### Densities of states near the Fermi level of crystals that contain copper

We calculated the densities of states near the Fermi level of 9 crystals that contain copper with LDA. The calculations were run in FLEUR. The results are in the table. The structures used here come from an earlier relaxation with PBEsol. The mean atomic mass is fixed by the formula. The calculations do not change it.

| crystal | structure | DOS within 0.2 eV of the Fermi level (states/eV per atom) | mean atomic mass (u) |
|---|---|---|---|
| GaCuS2 | P3m1 | 0.104 | 49.3 |
| AlCuAg | Imma | 0.262 | 66.1 |
| Al2NiCu5 | R-3m | 0.315 | 53.8 |
| Cd4CuAs3 | P-6m2 | 0.329 | 92.2 |
| Al3Cu | I4/mmm | 0.352 | 36.1 |
| CuAgPdSb | P3m1 | 0.406 | 99.9 |
| SrMgCuSb2 | P3m1 | 0.446 | 83.8 |
| Ti2AlCu | P4/mmm | 0.852 | 46.6 |
| Cu6RhIr | P-6m2 | 0.903 | 84.6 |

The density of states near the Fermi level does not tell us much about the mean atomic mass in this table. There is no clear pattern. Of all the crystals, Cu6RhIr has the highest density of states near the Fermi level (0.903 states/eV per atom). GaCuS2 has the lowest density of states near the Fermi level (0.104 states/eV per atom).